### Crystals that contain fluorine: band gap, volume per atom and density

I ran PBE calculations in Quantum ESPRESSO 7.5 for 18 crystals that contain fluorine, and the table collects the resulting band gap, volume per atom and density.

<table>
<tr><th>crystal</th><th>band gap (eV)</th><th>volume per atom (Å³)</th><th>density (g/cm³)</th></tr>
<tr><td>CaMgF4 (Cmmm)</td><td>6.73</td><td>13.75</td><td>2.83</td></tr>
<tr><td>TiTl2AgF6 (Fm-3m)</td><td>0.00</td><td>18.72</td><td>6.02</td></tr>
<tr><td>TaO2F (P4_2/mmc)</td><td>2.11</td><td>15.36</td><td>6.27</td></tr>
<tr><td>BaSrZn2N2F2 (P4mm)</td><td>1.30</td><td>15.61</td><td>5.61</td></tr>
<tr><td>K2IF (P4/mmm)</td><td>3.99</td><td>36.59</td><td>2.54</td></tr>
<tr><td>CaMgF4 (I4_1md)</td><td>6.58</td><td>13.81</td><td>2.81</td></tr>
<tr><td>Li2NbOF5 (P3_1)</td><td>4.14</td><td>11.28</td><td>3.56</td></tr>
<tr><td>Li4Cl3F (Pm-3m)</td><td>5.95</td><td>15.28</td><td>2.08</td></tr>
<tr><td>CaF2 (Pnma)</td><td>7.45</td><td>12.90</td><td>3.35</td></tr>
<tr><td>K3TiF7 (P4/mbm)</td><td>3.33</td><td>16.98</td><td>2.65</td></tr>
<tr><td>Li2TaOF5 (P3_1)</td><td>4.74</td><td>11.31</td><td>4.99</td></tr>
<tr><td>Na3TiF8 (Cmcm)</td><td>0.00</td><td>15.20</td><td>2.45</td></tr>
<tr><td>Cs3SF (Pm-3m)</td><td>1.97</td><td>37.34</td><td>4.00</td></tr>
<tr><td>CaCdF4 (Pmmn)</td><td>4.21</td><td>13.80</td><td>4.58</td></tr>
<tr><td>GaH2F (P4/mmm)</td><td>0.00</td><td>11.74</td><td>3.21</td></tr>
<tr><td>NiCuF4 (Cmmm)</td><td>0.00</td><td>11.70</td><td>4.69</td></tr>
<tr><td>Cs3NiF5 (P4/mbm)</td><td>1.26</td><td>23.45</td><td>4.35</td></tr>
<tr><td>KCoF3 (cubic perovskite)</td><td>0.00</td><td>13.78</td><td>3.74</td></tr>
</table>

Knowing the volume per atom of a crystal in this table does not help much in guessing its band gap. With a volume per atom of 13.80 Å³ for CaCdF4 and 13.78 Å³ for KCoF3, the two are nearly alike in that respect. Their band gaps, 4.21 eV and 0.00 eV, are not. Calculations like these cannot tell us whether all of these crystals can actually be made, and some of them exist only on paper.